Maximum zone-centre phonon frequency without LO shift, lattice parameter a and Fermi velocity of crystals of space group I4/mmm

Below are calculated values of the maximum zone-centre phonon frequency without LO shift, lattice parameter a and Fermi velocity for 6 crystals of space group I4/mmm. The method throughout was optB88-vdW, run in CP2K.

| crystal | max. phonon at Γ, no LO shift (cm⁻¹) | a (Å) | mean Fermi velocity (×10⁵ m/s) |
|---|---|---|---|
| NbAu2 | 185 | 3.484 | 3.3 |
| TaAu2 | 145 | 3.460 | 3.7 |
| AlTc2 | 326 | 2.994 | 4.3 |
| Hf2Au | 160 | 3.246 | 4.8 |
| YC2 | 1654 | 3.668 | 9.5 |
| LuC2 | 1633 | 3.559 | 10.1 |

The maximum zone-centre phonon frequency without LO shift is highest for YC2 (1654 cm⁻¹) and lowest for TaAu2 (145 cm⁻¹). Maximum zone-centre phonon frequency without LO shift and Fermi velocity broadly go together here: a higher maximum zone-centre phonon frequency without LO shift usually comes with a higher Fermi velocity. Compare NbAu2 and TaAu2. Although NbAu2 has the higher maximum zone-centre phonon frequency without LO shift (185 cm⁻¹, with 145 cm⁻¹ for TaAu2), its Fermi velocity is lower, at 3.3 ×10⁵ m/s against 3.7 ×10⁵ m/s.